### Calculated density, mean nearest-neighbour distance and maximum zone-centre phonon frequency without LO shift of crystals that contain sulfur

This table gives the density, mean nearest-neighbour distance and maximum zone-centre phonon frequency without LO shift of 14 crystals that contain sulfur. The figures were calculated, using r2SCAN within the unnamed code. Bear in mind that the mean atomic mass is a property of the formula alone and not an output of the calculations.

```
crystal    structure  density (g/cm³)  mean nearest-neighbour distance (Å)  max. phonon at Γ, no LO shift (cm⁻¹)  mean atomic mass (u)
Al2S3            R-3              2.8                                 2.38                                   456                    30
Cu2B2SeS3         C2              4.6                                 2.04                                   643                    40
Co2CuS4       spinel              4.9                                 2.24                                   411                    44
CuS         P4_2/mmc              4.4                                 2.29                                   344                    48
NaInS2        Pna2_1              3.1                                 2.53                                   346                    50
Zn3CdS4        P-4m2              4.3                                 2.36                                   328                    55
RuS2          rutile              5.3                                 2.32                                   475                    55
SnS2            Pbcn              4.5                                 2.53                                   348                    61
MgCd5S6         P3m1              4.3                                 2.52                                   369                    65
Pb2SO5          C2/m              6.9                                 1.79                                  1092                    66
Sb4TeSO4        Cmmm              6.7                                 2.45                                   435                    71
CdS             P3m1              4.7                                 2.55                                   296                    72
Hg4TeSe2S       P3m1              7.7                                 2.66                                   247                   140
Hg3TeSeS        Imm2              7.7                                 2.66                                   216                   140
```

Of the crystals listed, Pb2SO5 has the highest maximum zone-centre phonon frequency without LO shift (1092 cm⁻¹) and Hg3TeSeS the lowest (216 cm⁻¹). As a general trend, a crystal with a higher maximum zone-centre phonon frequency without LO shift tends to have a smaller mean nearest-neighbour distance. The trend does not hold for Sb4TeSO4 and CuS. Although the maximum zone-centre phonon frequency without LO shift of Sb4TeSO4 is higher (435 cm⁻¹ against 344 cm⁻¹), its mean nearest-neighbour distance of 2.45 Å is larger than the 2.29 Å of CuS.